The following table gives calculated values of the electron affinity and band gap for 14 films that contain sulfur. All calculations were carried out with HSEsol in VASP. The crystal structures had been relaxed beforehand with r2SCAN.

| crystal | crystal structure | film | electron affinity (eV) | band gap (eV) |
|---|---|---|---|---|
| K2S(111) | antifluorite | 12.9 Å | 1.01 | 2.912 |
| YbS(001) | rock salt | 17.0 Å | 2.98 | 2.718 |
| MgZn4S5(11-20) | R3m | 5.8 Å | 3.03 | 3.810 |
| MgCdS2(11-20) | R3m | 4.1 Å | 3.31 | 3.809 |
| Zn5TeSeS3(010) | Imm2 | 5.9 Å | 3.43 | 2.292 |
| Pb2TeS(11-20) | R-3m | 8.9 Å | 3.44 | 1.683 |
| BaAg2SnS4(010) | I222 | 3.6 Å | 3.51 | 3.071 |
| GaCuS2(110) | I-42d | 7.5 Å | 3.58 | 2.626 |
| InCdSbS(11-20) | R3m | 8.8 Å | 3.76 | 1.759 |
| Ga2GeS(110) | I-42d | 15.8 Å | 3.81 | 1.518 |
| Cd5Te4S(11-20) | R3m | 9.0 Å | 3.87 | 2.105 |
| Cd5TeSe2S2(100) | I-4m2 | 8.6 Å | 4.08 | 1.925 |
| Cd2HgTeS2(11-20) | P3m1 | 8.6 Å | 4.21 | 1.933 |
| Cu2GeS3(010) | Cc | 16.7 Å | 4.36 | 1.476 |

The values of the band gap spanned the range between Cu2GeS3(010), with 1.476 eV, and MgZn4S5(11-20), with 3.810 eV. The electron affinity and the band gap largely ran against each other: a larger electron affinity usually came with a smaller band gap. This did not hold for Cd5Te4S(11-20) and Pb2TeS(11-20). The electron affinity of Cd5Te4S(11-20) was larger (3.87 eV against 3.44 eV), while its band gap was larger (2.105 eV against 1.683 eV). With an electron affinity of 2.98 eV for YbS(001) and 3.03 eV for MgZn4S5(11-20), the two were almost equal in this respect, yet their band gap differed clearly, at 2.718 eV against 3.810 eV.